# Computed band gaps for a set of crystals of three elements

Here we compare 11 crystals of three elements in terms of their band gaps. The values were computed with PBE, using GPAW. These calculations start from structures previously relaxed with PBEsol. The mean atomic mass is not a result of the calculations. It follows directly from the chemical formula.

| crystal | structure | band gap (eV) | mean atomic mass (u) |
|---|---|---|---|
| ZnPbSe2 | R-3m | 0.000 | 108 |
| VZn2Au | P4/mmm | 0.000 | 95 |
| Fe3CoB4 | Pc | 0.000 | 34 |
| CaFe2As2 | I4/mmm | 0.000 | 60 |
| Cd3TeSe2 | Cm | 0.352 | 104 |
| SrZn2As2 | P-3m1 | 0.405 | 74 |
| Y3AlN4 | Cmmm | 0.416 | 44 |
| ZnCdF4 | Cmmm | 2.961 | 42 |
| Si2GeN4 | Cc | 3.469 | 26 |
| Al3GaO6 | R32 | 4.935 | 25 |
| AlBO3 | R-3c | 5.907 | 17 |

The mean atomic mass and the band gap broadly run against each other: where the mean atomic mass is higher, the band gap is usually smaller. A counterexample is provided by SrZn2As2 and Fe3CoB4. With a mean atomic mass of 74 u, SrZn2As2 lies above Fe3CoB4 at 34 u, but its band gap, at 0.405 eV, is larger than the 0.000 eV found for Fe3CoB4.

The pair of Cd3TeSe2 and CaFe2As2 also runs against the trend. The mean atomic mass of Cd3TeSe2 is higher, at 104 u compared with 60 u for CaFe2As2, but its band gap of 0.352 eV is larger than the 0.000 eV found for CaFe2As2. For the 3 crystals that contain aluminium, the band gap averages 3.753 eV. The other crystals in the table average 0.898 eV.